## Comparing formation energy, band gap, density and lattice parameter a across crystals of space group P-43m

Each row of the table is one of 14 crystals of space group P-43m. The columns hold formation energy, band gap, density and lattice parameter a, and these were computed in Quantum ESPRESSO 7.5 with WC.

| crystal | formation energy (eV/atom) | band gap (eV) | density (g/cm³) | a (Å) |
|---|---|---|---|---|
| SiGeC4N8 | 0.005 | 4.381 | 1.39 | 6.78 |
| Na2Mg3Te4 | -0.792 | 2.046 | 3.44 | 6.72 |
| Mg3ZnSe4 | -1.073 | 2.041 | 3.74 | 5.86 |
| Ga3InP4 | -0.333 | 1.102 | 4.33 | 5.56 |
| Na2Zn3Te4 | -0.389 | 0.913 | 4.69 | 6.44 |
| MgZn3Se4 | -0.790 | 1.424 | 4.79 | 5.71 |
| Na2Cd3Te4 | -0.491 | 0.881 | 4.89 | 6.72 |
| NaLiZn3Te4 | -0.475 | 1.249 | 5.01 | 6.25 |
| SiGe4Sn3 | 0.054 | 0.000 | 5.30 | 5.96 |
| Ga3InSb4 | -0.098 | 0.000 | 5.60 | 6.22 |
| MgHg3Te4 | -0.280 | 0.000 | 6.82 | 6.51 |
| Hg3PbTe4 | -0.067 | 0.000 | 7.25 | 6.71 |
| ZnHg3Te4 | -0.173 | 0.000 | 7.40 | 6.42 |
| Ta3SiGe4 | 0.888 | 0.000 | 7.53 | 5.75 |

The 3 crystals that contain mercury have a mean band gap of 0.000 eV. For the rest, the mean is 1.276 eV. For most crystals here, the density and the band gap change in opposite directions. A higher density usually comes with a smaller band gap. MgZn3Se4 and Ga3InP4 go against this tendency. MgZn3Se4 has the higher density of the two (4.79 g/cm³ and 4.33 g/cm³), but its band gap of 1.424 eV is larger than that of Ga3InP4, which is 1.102 eV. Another exception is NaLiZn3Te4 compared with Na2Zn3Te4. NaLiZn3Te4 has the higher density, 5.01 g/cm³ against 4.69 g/cm³. Yet its band gap is larger, 1.249 eV compared with 0.913 eV.